For 7 crystals of two elements, the minimum direct gaps were calculated with TPSS. The calculations were performed with Quantum ESPRESSO 7.5, and the results are collected in the table. The geometries were not relaxed in these calculations but had been optimized earlier with r2SCAN. Unlike the other columns, the mean atomic mass is not obtained from the calculations but from the formula of each crystal.

```json
[
  {"crystal": "BeF2", "structure": "P6_222", "minimum direct gap (eV)": 8.942, "mean atomic mass (u)": 15.67},
  {"crystal": "MoN2", "structure": "P-6m2", "minimum direct gap (eV)": 1.237, "mean atomic mass (u)": 41.32},
  {"crystal": "BaH2", "structure": "rutile", "minimum direct gap (eV)": 2.439, "mean atomic mass (u)": 46.45},
  {"crystal": "ZrO2", "structure": "P4_2/nmc", "minimum direct gap (eV)": 4.358, "mean atomic mass (u)": 41.07},
  {"crystal": "WO3", "structure": "Pbca", "minimum direct gap (eV)": 1.567, "mean atomic mass (u)": 57.96},
  {"crystal": "BeF2", "structure": "fluorite", "minimum direct gap (eV)": 8.006, "mean atomic mass (u)": 15.67},
  {"crystal": "BP", "structure": "wurtzite", "minimum direct gap (eV)": 3.000, "mean atomic mass (u)": 20.89}
]
```

Of the crystals listed, BeF2 (P6_222) has the largest minimum direct gap (8.942 eV) and MoN2 the smallest minimum direct gap (1.237 eV). The minimum direct gaps and mean atomic masses in the table are broadly anticorrelated: crystals with a larger minimum direct gap mostly show a lower mean atomic mass. An exception to this trend is BaH2: its minimum direct gap is larger than that of MoN2 (2.439 eV vs 1.237 eV), yet its mean atomic mass is higher (46.45 u vs 41.32 u).